For 14 crystals that contain zirconium, the density of states near the Fermi level, net spin moment per atom and degree of spin polarisation near the Fermi level were calculated with r2SCAN in the unnamed plane-wave code and are given in the table. The geometries come from a prior relaxation with PBE. No calculation lies behind the mean atomic mass. The formula fixes it.

```
crystal,structure,mean atomic mass (u),DOS within 0.2 eV of the Fermi level (states/eV per atom),net moment per atom (μB),degree of spin polarisation (%)
Zr3Mn3Bi2,R32,107.1,0.8,0.955,2.8
ZrNb2Cr2N5,Imm2,45.1,0.3,0.552,1.6
ZrVCr4C4,C2/m,39.8,0.7,0.499,47.6
ZrHfCrN3,I4mm,60.6,0.3,0.482,5.6
ScZr2V,Pmm2,69.6,0.9,0.420,26.7
ZrTi3CrN5,I4mm,35.7,0.4,0.246,6.3
Zr6MnTe2,P-62m,95.3,0.6,0.233,7.6
Zr2VCoH6,Amm2,29.8,0.3,0.218,29.4
SrZrTi2O6,R32,37.1,0.3,0.199,92.4
ZrTi3VN5,I4mm,35.6,0.4,0.167,9.0
ZrTi2PbO6,P4/mmm,49.0,0.5,0.167,69.3
Mg2ZrVS6,R3,38.3,0.4,0.100,99.9
Zr2TiSe6,Immm,78.2,0.4,0.086,57.8
Zr2TiS6,Immm,47.0,0.3,0.017,58.9
```

The highest degree of spin polarisation near the Fermi level in the table belongs to Mg2ZrVS6 (99.9 %), the lowest to ZrNb2Cr2N5 (1.6 %). Where the degree of spin polarisation near the Fermi level is higher, the net spin moment per atom is mostly smaller. The tendency fails for ZrVCr4C4 and Zr6MnTe2. Although ZrVCr4C4 has the higher degree of spin polarisation near the Fermi level (47.6 % against 7.6 %), its net spin moment per atom is larger (0.499 μB against 0.233 μB). Averaged over the 4 crystals that contain nitrogen, the degree of spin polarisation near the Fermi level is 5.6 %. For the remaining crystals it is 49.2 %.